# In-plane Young's modulus and mean nearest-neighbour distance of single layers

Using SevenNet with SevenNet-0, we calculated the in-plane Young's modulus and mean nearest-neighbour distance of 9 single layers. The table summarises these values.

```
crystal  in-plane Young's modulus (N/m)  mean nearest-neighbour distance (Å)
CrBrO                             90.01                               2.1883
Ge3SnC4                           88.97                               1.9266
GeSn3C4                           76.48                               2.0045
Bi2S3                             46.21                               2.7997
PtS2                              34.47                               2.4064
VSe2                              32.21                               2.4941
InS                               48.59                               2.5539
InTe                              27.77                               2.8617
MoTe2                             44.22                               2.7231
```

Crystals with a larger mean nearest-neighbour distance mostly have a lower in-plane Young's modulus, although this is a tendency rather than a strict rule. An exception appears with Bi2S3 and VSe2. The in-plane Young's modulus of Bi2S3 is higher (46.21 N/m, against 32.21 N/m for VSe2), even though Bi2S3 has the larger mean nearest-neighbour distance (2.7997 Å, against 2.4941 Å). Likewise, InS and PtS2 do not follow the tendency. With 2.5539 Å, the mean nearest-neighbour distance of InS is larger than the 2.4064 Å of PtS2, but its in-plane Young's modulus of 48.59 N/m is higher than the 34.47 N/m found for PtS2. CrBrO has the highest in-plane Young's modulus of the table, 90.01 N/m. At the other end is InTe, with 27.77 N/m.